Below, 8 crystals with the fluorite structure with their lattice parameter a and density, each value calculated at the MACE-MPA-0 level in MACE.

| crystal | a (Å) | density (g/cm³) |
|---|---|---|
| SiO2 | 4.570 | 4.18 |
| TbH2 | 5.229 | 7.48 |
| CO2 | 4.457 | 3.30 |
| SnO2 | 5.097 | 7.56 |
| RuSi2 | 5.681 | 5.70 |
| ZrH2 | 4.816 | 5.55 |
| AuBi2 | 7.061 | 11.60 |
| GeO2 | 4.819 | 6.21 |

- Density ranges from 3.30 g/cm³ for CO2 to 11.60 g/cm³ for AuBi2.
- As a rule, density and lattice parameter a go up together here: a higher density mostly comes with a larger lattice parameter a.
- SnO2 and RuSi2 do not fit the tendency. The density of SnO2 is higher (7.56 g/cm³ against 5.70 g/cm³), while its lattice parameter a is smaller (5.097 Å against 5.681 Å).
- For the 4 entries that contain oxygen, the average density comes to 5.31 g/cm³, and for the remainder to 7.58 g/cm³.
- For CO2 3.30 g/cm³, SiO2 4.18 g/cm³, GeO2 6.21 g/cm³, SnO2 7.56 g/cm³, where one element moves down its group, each step gives a larger value of density.